Listed here are 10 single layers that contain sulfur with their in-plane Young's modulus, effective electron mass and mean nearest-neighbour distance, calculated at the PBE level using VASP 6.6.1.

```
crystal	in-plane Young's modulus (N/m)	electron mass (mₑ)	mean nearest-neighbour distance (Å)
Bi2S3	66.9	0.15	2.80
WSeS	126.9	0.32	2.46
PtSnS4	77.2	0.53	2.44
Ga2SeS	70.7	0.19	2.43
In2SeS	48.7	0.21	2.62
ZrS2	72.6	0.50	2.57
MoTeS	100.3	0.67	2.53
GaInSeS	55.9	0.20	2.53
WMoSeS3	125.3	0.42	2.43
Pb2SeS	32.3	0.15	2.76
```

A higher in-plane Young's modulus usually goes together with a larger effective electron mass in this table. WSeS does not fit this tendency: its in-plane Young's modulus is higher than that of PtSnS4 (126.9 N/m against 77.2 N/m), yet its effective electron mass is smaller (0.32 mₑ against 0.53 mₑ).